**Calculated mean nearest-neighbour distance, density and density of states near the Fermi level of crystals of space group P6_3/mmc**

Listed below are the calculated mean nearest-neighbour distance, density and density of states near the Fermi level of 8 crystals of space group P6_3/mmc. The calculations were done with r2SCAN in the unnamed plane-wave code.

| crystal | mean nearest-neighbour distance (Å) | density (g/cm³) | DOS within 0.2 eV of the Fermi level (states/eV per atom) |
|---|---|---|---|
| Zr2GaC | 2.471 | 6.4 | 0.32 |
| Zr2MoN | 2.446 | 7.6 | 0.96 |
| IrB2 | 2.027 | 12.5 | 0.36 |
| Al2Re | 2.537 | 8.1 | 0.32 |
| LiScTa | 2.629 | 6.9 | 1.24 |
| ScSb | 2.887 | 4.4 | 0.09 |
| Au3Sn | 2.862 | 15.2 | 0.26 |
| BaZnSi | 2.847 | 4.7 | 0.23 |

In most cases, a higher density of states near the Fermi level goes together with a smaller mean nearest-neighbour distance. LiScTa is an exception to this trend: its density of states near the Fermi level is higher than that of Zr2GaC (1.24 states/eV per atom against 0.32 states/eV per atom), yet its mean nearest-neighbour distance is larger (2.629 Å against 2.471 Å). The density of states near the Fermi level is highest for LiScTa (1.24 states/eV per atom) and lowest for ScSb (0.09 states/eV per atom).